Calculated outward shift of the neighbours and maximum shift of a host atom: cobalt vacancies in crystals that contain cobalt

The table lists outward shift of the neighbours and maximum shift of a host atom for 13 cobalt vacancies in crystals that contain cobalt. All values were calculated with MEAM in LAMMPS.

| crystal | crystal structure | defect | mean outward shift of neighbours (Å) | max. shift of a host atom (Å) |
|---|---|---|---|---|
| CoNi | R-3m | Co vacancy, cell of 31 atoms | -0.004 | 0.01 |
| CoPd3 | Cu3Au type | Co vacancy, cell of 31 atoms | 0.012 | 0.01 |
| Co | fcc | Co vacancy, cell of 26 atoms | -0.013 | 0.01 |
| FeCo | R-3m | Co vacancy, cell of 31 atoms | -0.009 | 0.02 |
| FeCo4 | I4/mmm | Co vacancy (next to 8 Co and 4 Fe), cell of 24 atoms | -0.018 | 0.03 |
| FeCo2Ni | P3m1 | Co vacancy (next to 9 Co and 3 Fe), cell of 35 atoms | -0.011 | 0.03 |
| MnCo2Ni | Pmm2 | Co vacancy (next to 6 Co, 4 Mn and 2 Ni), cell of 31 atoms | -0.006 | 0.05 |
| Fe5Co3 | Im-3m | Co vacancy, cell of 31 atoms | -0.055 | 0.06 |
| Al9Co7 | Pm-3m | Co vacancy (site 2 of 3), cell of 31 atoms | -0.070 | 0.08 |
| TiCo2 | cubic Laves | Co vacancy, cell of 23 atoms | -0.076 | 0.09 |
| Al3Co2Ni | P-3m1 | Co vacancy, cell of 35 atoms | -0.046 | 0.09 |
| MnFeCoNi5 | P4/mmm | Co vacancy, cell of 31 atoms | -0.013 | 0.13 |
| Fe6Co5Ni | Pmmm | Co vacancy (site 2 of 3), cell of 23 atoms | -0.138 | 0.14 |

Where the outward shift of the neighbours is larger, the maximum shift of a host atom is usually smaller. Compare the Co vacancy in MnCo2Ni with the Co vacancy in Co. The outward shift of the neighbours of the Co vacancy in MnCo2Ni is larger: -0.006 Å against -0.013 Å. The maximum shift of a host atom of the Co vacancy in MnCo2Ni is larger: 0.05 Å against 0.01 Å. The tendency also fails for the Co vacancy in MnFeCoNi5 and the Co vacancy in Fe5Co3. The Co vacancy in MnFeCoNi5 has the larger outward shift of the neighbours, with -0.013 Å compared with -0.055 Å. Its maximum shift of a host atom of 0.13 Å is nonetheless larger than the value of 0.06 Å for the Co vacancy in Fe5Co3.